## Computed mean nearest-neighbour distance, formation energy and Debye temperature for crystals of space group C2/m that contain tellurium

The table below lists the mean nearest-neighbour distance, formation energy and Debye temperature of 10 crystals of space group C2/m that contain tellurium, as calculated with PET-OMAD-S in UPET. The mean atomic mass is included for reference. It is determined by the formula, not by the calculations.

| crystal | mean atomic mass (u) | mean nearest-neighbour distance (Å) | formation energy (eV/atom) | elastic Debye temperature (K) |
|---|---|---|---|---|
| Cd2Pb3Te5 | 148.4 | 3.06 | -0.33 | 161.8 |
| Zr4TeSeN4 | 62.7 | 2.30 | -1.66 | 433.3 |
| Pb6Te5Se | 163.3 | 3.16 | -0.39 | 161.6 |
| Cd4TeSe2S | 95.9 | 2.76 | -0.42 | 236.4 |
| ZnSn2Pb3Te6 | 140.8 | 3.04 | -0.29 | 173.6 |
| MgSn2Pb3Te6 | 137.4 | 3.09 | -0.41 | 186.2 |
| Pb4Te2SeS | 149.4 | 3.05 | -0.45 | 186.7 |
| Pb6Te2SeS3 | 139.5 | 3.00 | -0.47 | 181.8 |
| K3LaY2Te6 | 100.0 | 3.18 | -1.37 | 180.6 |
| Ge4TeSe2S | 76.0 | 2.76 | -0.19 | 284.0 |

Of the crystals in the table, Zr4TeSeN4 has the highest Debye temperature, at 433.3 K, and Pb6Te5Se has the lowest, at 161.6 K. A tendency is apparent: where the mean atomic mass is higher, the Debye temperature is usually lower. The tendency is not followed by Pb4Te2SeS and K3LaY2Te6. Here Pb4Te2SeS has the higher mean atomic mass, 149.4 u compared with 100.0 u, while its Debye temperature of 186.7 K is higher than the value of 180.6 K for K3LaY2Te6. A mean Debye temperature of 175.3 K is obtained for the 6 crystals that contain lead, against 283.6 K for all others. The calculations say nothing about whether these crystals can be made, and some of them have so far existed only on paper.